**Point defects in crystals that contain lithium compared by density of states near the Fermi level and maximum shift of a host atom**

This section collects density of states near the Fermi level and maximum shift of a host atom for 16 point defects in crystals that contain lithium. The values are results of PBEsol calculations carried out with VASP.

| crystal | crystal structure | defect | DOS within 0.4 eV of the Fermi level (states/eV per atom) | max. shift of a host atom (Å) |
|---|---|---|---|---|
| Ba6NaLiN2 | P-6m2 | Ba interstitial, cell of 31 atoms | 0.85 | 3.9 |
| LiRh | WC type | Li interstitial, cell of 37 atoms | 0.63 | 0.4 |
| Li2Fe2AsP | P4mm | Fe interstitial, cell of 25 atoms | 0.59 | 2.1 |
| Li2ScAg2 | C2/m | Sc vacancy, cell of 29 atoms | 0.50 | 0.5 |
| Li2Fe2CS | P4mm | O interstitial, cell of 25 atoms | 0.50 | 1.1 |
| Li | bcc | C interstitial, cell of 55 atoms | 0.47 | 0.8 |
| LiPd2Ge | Heusler | Pd vacancy, cell of 31 atoms | 0.40 | 0.3 |
| Li2AlAg | F-43m | Li vacancy (next to 4 Ag and 4 Li), cell of 31 atoms | 0.34 | 0.2 |
| LiSb | P4/mmm | Sb interstitial, cell of 33 atoms | 0.34 | 1.0 |
| LiHg | R-3m | Li vacancy, cell of 31 atoms | 0.33 | 0.1 |
| Li3Au | Fm-3m | Au-on-Li antisite (next to 4 Au and 4 Li), cell of 32 atoms | 0.32 | 0.1 |
| LiInO | P4/mmm | In vacancy, cell of 23 atoms | 0.21 | 0.5 |
| Li2Si | R-3m | Li vacancy (13-fold site), cell of 23 atoms | 0.19 | 0.2 |
| LiC6 | P6/mmm | Li vacancy, −3% biaxial strain in the (0001) plane, cell of 41 atoms | 0.16 | 0.0 |
| Li2AlAuAs2 | R3m | Li vacancy (4-fold site), cell of 23 atoms | 0.13 | 0.3 |
| Li4SO3 | P3m1 | Li vacancy (site 4 of 4), cell of 31 atoms | 0.11 | 0.3 |

Among these crystals, the Ba interstitial in Ba6NaLiN2 has the largest maximum shift of a host atom (3.9 Å), while the Li vacancy in LiC6 has the smallest (0.0 Å). There is a general tendency for the maximum shift of a host atom to be larger in crystals whose density of states near the Fermi level is higher. Not every pair follows the rule. For the Li vacancy in LiHg the density of states near the Fermi level is 0.33 states/eV per atom and for the Li vacancy in Li2AlAuAs2 it is 0.13 states/eV per atom, yet the maximum shift of a host atom of the Li vacancy in LiHg (0.1 Å) is smaller than that of the Li vacancy in Li2AlAuAs2 (0.3 Å). The same kind of deviation is seen between the Au-on-Li antisite in Li3Au and the Li vacancy in Li4SO3. The density of states near the Fermi level of the Au-on-Li antisite in Li3Au is higher than that of the Li vacancy in Li4SO3 (0.32 states/eV per atom and 0.11 states/eV per atom), and yet the maximum shift of a host atom of the Au-on-Li antisite in Li3Au is smaller, at 0.1 Å against 0.3 Å.